### Calculated density of states near the Fermi level, formation energy and density of crystals that contain calcium

For 6 crystals that contain calcium we tabulate the density of states near the Fermi level, formation energy and density. These are computed results, obtained with PBEsol using GPAW 26.7.0.

| crystal | DOS within 0.2 eV of the Fermi level (states/eV per atom) | formation energy (eV/atom) | density (g/cm³) |
|---|---|---|---|
| Ca2FePbO6 (I4/m) | 0.53 | -1.83 | 6.052 |
| CaIr2O6 (P-31m) | 0.74 | -1.31 | 7.579 |
| Ca2Sn2Te3Se3 (Cm) | 0.20 | -0.74 | 5.279 |
| CaNi2Si2 (I4/mmm) | 0.58 | -0.69 | 4.738 |
| Ca2Mg2ScHfGe4 (Amm2) | 0.36 | -0.58 | 5.170 |
| CsKCa2Sb2 (Pmmm) | 0.29 | -0.56 | 3.120 |

Of the crystals listed, CaIr2O6 has the highest density (7.579 g/cm³) and CsKCa2Sb2 the lowest (3.120 g/cm³). There is a tendency, rather than a strict rule, for a higher formation energy to accompany a lower density. Compare CaIr2O6 with Ca2FePbO6. The formation energy is -1.31 eV/atom for CaIr2O6 and -1.83 eV/atom for Ca2FePbO6, so CaIr2O6 has the higher formation energy, but its density is higher: 7.579 g/cm³ against 6.052 g/cm³.